**Table of lattice parameter c, longitudinal speed of sound and Debye temperature, crystals of space group I-4 that contain arsenic**

This table covers 7 crystals of space group I-4 that contain arsenic. The columns give lattice parameter c, longitudinal speed of sound and Debye temperature, calculated with SevenNet-l3i5 in SevenNet.

| crystal | c (Å) | longitudinal speed of sound (km/s) | elastic Debye temperature (K) |
|---|---|---|---|
| MgCdPb2As4 | 12.517 | 3.383 | 159.7 |
| MgBePb2As4 | 12.505 | 3.399 | 162.1 |
| Mg2HfSiAs4 | 11.777 | 3.968 | 189.6 |
| MgBeGe2As4 | 11.396 | 4.388 | 251.1 |
| ZnCdSi2As4 | 11.152 | 4.383 | 252.3 |
| Ga4SbAsP2 | 11.419 | 4.723 | 305.0 |
| MgBeSi2As4 | 10.999 | 5.110 | 308.0 |

MgCdPb2As4 has the largest lattice parameter c in the table, 12.517 Å. The smallest lattice parameter c belongs to MgBeSi2As4, with 10.999 Å. Where the lattice parameter c is larger, the Debye temperature is mostly lower. Ga4SbAsP2 does not follow this. Its lattice parameter c is larger than that of MgBeGe2As4, 11.419 Å against 11.396 Å. Yet its Debye temperature is higher: 305.0 K against 251.1 K. The crystals that contain silicon number 3. Their lattice parameter c is 11.309 Å on average, against 11.959 Å for the others.